The Debye temperature and Poisson's ratio given here for 15 crystals of space group P4/mmm that contain molybdenum were obtained by calculation, with MACE-MPA-0 as the method and MACE 0.3.16 as the code. The mean atomic mass is not a calculated result. It follows directly from the chemical formula.

```
crystal    mean atomic mass (u)  elastic Debye temperature (K)  Poisson's ratio
VMoC2                        43                         741.18           0.2960
Re2MoO9                      51                         588.42           0.2722
TiMoN2                       43                         518.91           0.3701
RhMo                         99                         508.59           0.2688
Co2RuMo                      79                         506.73           0.2766
Al5CuWMo                     60                         456.08           0.3059
Co4Ni5Mo3                    68                         447.94           0.3070
NiMoSi2                      53                         432.02           0.3863
NbWMo2                      117                         414.84           0.3251
AlCu2Mo                      63                         380.73           0.3566
V5Mo3                        68                         357.80           0.3975
TaAlW4Mo2                   142                         335.09           0.3530
Ta4Co2WMo                   140                         324.42           0.3413
Nb5Mo3                       94                         297.37           0.3987
Ta5Mo3                      149                         290.44           0.3695
```

Across the table, crystals with a higher Poisson's ratio mostly have a lower Debye temperature, although the link is not strict. The tendency does not hold for TiMoN2 and NbWMo2. Here the crystal with the higher Poisson's ratio is TiMoN2 (0.3701 against 0.3251), but the Debye temperature of TiMoN2 (518.91 K) is higher than that of NbWMo2 (414.84 K). Looking at the Poisson's ratio column, Nb5Mo3 stands at the top with 0.3987, whereas RhMo, at 0.2688, has the lowest Poisson's ratio of the table. For TiMoN2 and Ta5Mo3, the Poisson's ratio is almost equal, at 0.3701 and 0.3695, whereas the Debye temperature is clearly different, at 518.91 K and 290.44 K. With one element stepping down its group through V5Mo3 0.3975, Nb5Mo3 0.3987, Ta5Mo3 0.3695, the Poisson's ratio follows no single direction.